The table lists the formation energy, Debye temperature and shear modulus of 14 crystals that contain tantalum, calculated with PBEsol in the unnamed plane-wave code.

```
crystal	structure	formation energy (eV/atom)	elastic Debye temperature (K)	shear modulus (GPa)
HfTaC	R3m	-0.6095	275.05	56
TiTaRhRu	P4mm	-0.5524	365.90	88
TaC	zinc blende	-0.0670	371.22	84
TaSbO4	Cmmm	-2.0749	400.95	62
Ta2Al3Ir	P6_3/mmc	-0.5634	418.67	114
TaAl5Rh4	P4/mmm	-0.9118	477.30	104
ScTaO4	P2/c	-3.2629	482.50	74
TaAl6W	Cmmm	-0.2137	491.41	98
TaMoN2	P-6	-0.8965	496.37	126
Ta2WCN2	Pm	-0.7594	527.68	184
TaSi2	P6_222	-0.5825	550.98	152
ZrTaNb2N4	P4mm	-1.3281	554.46	134
TaW2Mo2C5	P-6m2	-0.2435	657.19	242
TaNb5N6	P-6m2	-1.3087	716.13	217
```

In general, the Debye temperature is higher where the shear modulus is higher. Although the shear modulus of TiTaRhRu (88 GPa) is higher than that of TaSbO4 (62 GPa), the Debye temperature of TiTaRhRu (365.90 K) is lower than that of TaSbO4 (400.95 K). The same deviation occurs for Ta2Al3Ir relative to ScTaO4. The higher shear modulus belongs to Ta2Al3Ir (114 GPa vs. 74 GPa), but its Debye temperature is lower (418.67 K vs. 482.50 K). Of the crystals in the table, TaW2Mo2C5 has the highest shear modulus (242 GPa) and HfTaC the lowest shear modulus (56 GPa). The mean shear modulus is 175 GPa over the 3 entries that contain tungsten and 110 GPa over all other entries.

Synthesizability is not addressed by calculations of this type, and some of these crystals are hypothetical.